The table covers 16 films with (001) faces that contain cobalt. Their mean nearest-neighbour distance, work function and density of states near the Fermi level were obtained from calculations with PBE in Quantum ESPRESSO 7.5.

```
crystal,crystal structure,film,mean nearest-neighbour distance (Å),work function (eV),DOS within 0.2 eV of the Fermi level (states/eV per atom)
CoMoSi(001),Pnma,10.4 Å,2.36,4.4,0.9
Co(001),fcc,8.8 Å,2.45,4.6,1.2
Co2Ru3(001),–,"10 Å, Co at the surface",2.55,4.4,1.7
FeCo2Ni2Pd(001),–,"12 Å, Pd at the surface",2.44,5.0,1.1
FeCo2Ni2Mo(001),–,"12 Å, Mo at the surface",2.45,4.9,1.2
AlCo2Ru2(001),–,"7 Å, Co at the surface",2.53,4.3,1.5
FeCo(001),Imma,12.1 Å,2.43,4.9,0.8
Co3NiSi4(001),P2_1,8.9 Å,2.31,4.7,0.5
CoPd(001),Fd-3m,3.8 Å,2.44,4.8,1.1
Fe2Co(001),Fmmm,12.1 Å,2.43,4.8,0.7
FeCo2Ni2Ru(001),–,"12 Å, Ru at the surface",2.45,5.2,1.2
CoNi3Si4(001),P2_1/m,7.7 Å,2.29,5.1,0.5
CoAs(001),Pnma,11.7 Å,2.32,4.8,0.5
CoRh2(001),–,"12 Å, Co at the surface",2.58,4.4,1.4
CoNi2Si6(001),Immm,11.4 Å,2.32,4.8,0.2
Cr5Co2(001),–,"10 Å, Co at the surface",2.42,4.4,1.0
```

A higher density of states near the Fermi level mostly goes with a larger mean nearest-neighbour distance. CoMoSi(001) has a higher density of states near the Fermi level than Fe2Co(001), 0.9 states/eV per atom against 0.7 states/eV per atom, but a smaller mean nearest-neighbour distance, 2.36 Å against 2.43 Å. This runs against the trend. Likewise, CoNi3Si4(001) has a higher density of states near the Fermi level than CoNi2Si6(001) (0.5 states/eV per atom vs. 0.2 states/eV per atom) but the smaller mean nearest-neighbour distance of the two (2.29 Å vs. 2.32 Å).